Here are energy above the bulk, layer spacing, mean nearest-neighbour distance and net spin moment per atom for 12 sheets that contain nickel. All values come from rev-vdW-DF2 calculations run in VASP 6.6.1.

| crystal | energy above the bulk (J/m²) | layer spacing (Å) | mean nearest-neighbour distance (Å) | net moment per atom (μB) |
|---|---|---|---|---|
| FeNiCl4 | 0.248 | 5.78 | 2.41 | 1.00 |
| CdNi2Br6 | 0.225 | 6.20 | 2.57 | 0.44 |
| V2NiO6 | 0.277 | 7.19 | 1.73 | 0.22 |
| CoNiBr4 | 0.255 | 6.09 | 2.54 | 0.81 |
| TiNiBr2O2 | 0.264 | 8.22 | 2.14 | 0.33 |
| NiCl2 | 0.245 | 5.71 | 2.38 | 0.67 |
| NiSnCl2O2 | 0.358 | 7.70 | 2.19 | 0.34 |
| MnNiP2S6 | 0.311 | 6.38 | 2.14 | 0.70 |
| TiNiCl6 | 0.227 | 5.75 | 2.35 | 0.25 |
| FeNi2Br6 | 0.247 | 6.15 | 2.54 | 0.89 |
| NiPO3 | 0.366 | 5.18 | 1.67 | 0.40 |
| NiSnP2Se6 | 0.296 | 6.62 | 2.35 | 0.16 |

NiPO3 comes out with the highest energy above the bulk, 0.366 J/m². The lowest energy above the bulk belongs to CdNi2Br6, at 0.225 J/m². In most cases the crystal with the higher energy above the bulk has the smaller mean nearest-neighbour distance. Compare CoNiBr4 with TiNiCl6: energy above the bulk is 0.255 J/m² and 0.227 J/m², mean nearest-neighbour distance is 2.54 Å and 2.35 Å. So CoNiBr4 has the higher energy above the bulk but the larger mean nearest-neighbour distance. Splitting the table: the 3 crystals that contain phosphorus average 0.324 J/m² in energy above the bulk, the rest 0.261 J/m².